### Density of states near the Fermi level, mean nearest-neighbour distance and formation energy of crystals of space group C222

The density of states near the Fermi level, mean nearest-neighbour distance and formation energy given here for 12 crystals of space group C222 were obtained by calculation, with PBEsol as the method and VASP as the code.

| crystal | DOS within 0.2 eV of the Fermi level (states/eV per atom) | mean nearest-neighbour distance (Å) | formation energy (eV/atom) |
|---|---|---|---|
| Hf2CoRu3Si4 | 0.445 | 2.4244 | −0.7607 |
| Y2FeCo3B4 | 0.422 | 2.1519 | −0.5991 |
| Nb3Si4As2 | 0.331 | 2.5653 | −0.5521 |
| Ti2NbGe6 | 0.349 | 2.6492 | −0.4970 |
| AuPtSn8 | 0.392 | 2.7999 | −0.2281 |
| AgPdSn8 | 0.394 | 2.7922 | −0.1598 |
| NiAuSn8 | 0.389 | 2.7131 | −0.1504 |
| Al4Pt2W3 | 0.712 | 2.6370 | −0.0875 |
| CdNiSn8 | 0.477 | 2.7192 | −0.0634 |
| AuPdPb4Sb4 | 0.480 | 2.8467 | −0.0529 |
| Al4Ni2Mo3 | 0.807 | 2.5403 | −0.0235 |
| Al4Cu2W3 | 0.750 | 2.5878 | 0.2557 |

Looking at the density of states near the Fermi level column, Al4Ni2Mo3 stands at the top with 0.807 states/eV per atom, whereas Nb3Si4As2, at 0.331 states/eV per atom, has the lowest density of states near the Fermi level of the table. Comparing the columns shows that a higher density of states near the Fermi level mostly accompanies a higher formation energy, even if the pattern has exceptions. The tendency does not hold for NiAuSn8 and Hf2CoRu3Si4. Here the crystal with the higher formation energy is NiAuSn8 (−0.1504 eV/atom against −0.7607 eV/atom), but the density of states near the Fermi level of NiAuSn8 (0.389 states/eV per atom) is lower than that of Hf2CoRu3Si4 (0.445 states/eV per atom). Likewise, Ti2NbGe6 has a higher formation energy than Y2FeCo3B4 (−0.4970 eV/atom against −0.5991 eV/atom), and still the density of states near the Fermi level of Ti2NbGe6 is lower, with 0.349 states/eV per atom compared with 0.422 states/eV per atom. If the crystals that contain aluminium are taken separately, their 3 values of density of states near the Fermi level average 0.756 states/eV per atom, whereas the others average 0.409 states/eV per atom.